Table of bulk modulus, shear modulus and minimum optical phonon frequency for crystals of space group Pm that contain germanium

The table lists the bulk modulus, shear modulus and minimum optical phonon frequency of 11 crystals of space group Pm that contain germanium, all calculated with PET-OMat-S in UPET.

```
crystal      bulk modulus (GPa)  shear modulus (GPa)  min. optical phonon at Γ (cm⁻¹)
W3MoSi7Ge                 205.9                  152                           132.96
Co3Ni5Si3Ge               195.2                   76                           112.36
Pd4Pt2SiGe2               163.1                   41                            32.86
Pt3RuSiGe3                159.5                   60                            51.73
PdIrSiGe                  158.6                   69                            81.78
HfV3Si3Ge                 157.2                   75                           125.76
Co2NiPdGe4                138.7                   54                            93.40
CoNiPt2Ge4                137.6                   57                            70.53
Ni3PdSiGe3                133.8                   51                            98.33
Co2AuPdGe4                126.5                   42                            65.42
Ti2PdPtGe4                116.0                   35                            64.06
```

In general, the shear modulus is higher where the minimum optical phonon frequency is higher, though not in every case. Compare Ni3PdSiGe3 with Pt3RuSiGe3: a higher minimum optical phonon frequency for Ni3PdSiGe3 (98.33 cm⁻¹ against 51.73 cm⁻¹) comes with a lower shear modulus (51 GPa against 60 GPa). These results say nothing about whether each crystal can be made, and some of the crystals exist only on paper.